**Density and mean nearest-neighbour distance in a set of crystals of space group I-4**

Using UPET at the PET-OMat-S level, I obtained the density and mean nearest-neighbour distance for 16 crystals of space group I-4, as tabulated below. The mean atomic mass in the table is not a result of the calculations but follows directly from each formula.

| crystal | mean atomic mass (u) | density (g/cm³) | mean nearest-neighbour distance (Å) |
|---|---|---|---|
| ZnAlCdAgS4 | 55.11 | 4.106 | 2.361 |
| ZnAl2Se4 | 62.18 | 4.153 | 2.436 |
| In2CdS4 | 67.18 | 4.120 | 2.511 |
| ZnIn2S4 | 60.47 | 4.022 | 2.411 |
| Gd2MoSiO8 | 47.21 | 6.384 | 1.838 |
| SrCdSn2P4 | 70.17 | 4.035 | 2.604 |
| GaInCu2Se4 | 78.44 | 5.436 | 2.465 |
| GaInAg2Te4 | 113.84 | 5.663 | 2.737 |
| BeAu2SnS4 | 81.24 | 6.340 | 2.270 |
| AlInCu2Se4 | 73.10 | 5.118 | 2.463 |
| LiIn2AgTe4 | 106.86 | 5.135 | 2.800 |
| Be2GeSnAs4 | 63.63 | 4.901 | 2.344 |
| ZrHfGe2O8 | 45.25 | 7.055 | 1.853 |
| Al2CuAuTe4 | 103.11 | 5.828 | 2.640 |
| Zn2GeSnAs4 | 77.72 | 5.176 | 2.508 |
| AlNO4 | 17.50 | 2.552 | 1.450 |

LiIn2AgTe4 shows the largest mean nearest-neighbour distance in the table, 2.800 Å, while AlNO4 shows the smallest, 1.450 Å. I observe a tendency for the mean atomic mass to increase along with the mean nearest-neighbour distance, with some exceptions. An exception is found for In2CdS4 and BeAu2SnS4: the mean nearest-neighbour distance of In2CdS4 is larger (2.511 Å against 2.270 Å), yet its mean atomic mass is lower (67.18 u against 81.24 u).